The density and mean nearest-neighbour distance given here for 12 crystals of space group Pmm2 that contain selenium are computed values. They come from SevenNet-l3i5 calculations carried out with SevenNet 0.13.0. The column for mean atomic mass needs no calculation. The formula of each crystal determines it.

<table>
<tr><th>crystal</th><th>density (g/cm³)</th><th>mean atomic mass (u)</th><th>mean nearest-neighbour distance (Å)</th></tr>
<tr><td>Pb4Te2SeS</td><td>7.76</td><td>149.38</td><td>3.087</td></tr>
<tr><td>Pb8Te3Se3S2</td><td>7.63</td><td>146.34</td><td>2.994</td></tr>
<tr><td>MgHgTeSe</td><td>5.55</td><td>107.87</td><td>2.707</td></tr>
<tr><td>MgZnHg2Se4</td><td>5.97</td><td>100.84</td><td>2.606</td></tr>
<tr><td>CsScTeSe</td><td>3.54</td><td>96.11</td><td>2.888</td></tr>
<tr><td>Be2Cd2TeSe3</td><td>5.12</td><td>75.92</td><td>2.413</td></tr>
<tr><td>TiPbSeO2</td><td>6.54</td><td>73.21</td><td>2.164</td></tr>
<tr><td>ZnCdSeS</td><td>4.83</td><td>72.21</td><td>2.465</td></tr>
<tr><td>ZnBe2CdTeSe3</td><td>5.01</td><td>70.04</td><td>2.391</td></tr>
<tr><td>BeCdSeS</td><td>4.50</td><td>58.11</td><td>2.305</td></tr>
<tr><td>MnBeSeS</td><td>3.63</td><td>43.75</td><td>2.267</td></tr>
<tr><td>Na2Mg2SeC</td><td>2.31</td><td>30.93</td><td>2.464</td></tr>
</table>

The density of Pb4Te2SeS is the highest in this set, at 7.76 g/cm³. At the other end, Na2Mg2SeC has a density of 2.31 g/cm³. In this table, density and mean atomic mass mostly rise together. A few crystals may depart from this. ZnBe2CdTeSe3 and CsScTeSe run against this trend. ZnBe2CdTeSe3 has the higher density (5.01 g/cm³ against 3.54 g/cm³). Yet its mean atomic mass is lower, at 70.04 u against 96.11 u. Density is mean atomic mass divided by volume per atom. The atoms of CsScTeSe are heavier on average than those of ZnBe2CdTeSe3. The volume per atom, however, is 45.10 Å³ compared with 23.21 Å³. This is why CsScTeSe has the lower density. The calculations do not establish that each crystal can be made. Some of the crystals exist only on paper.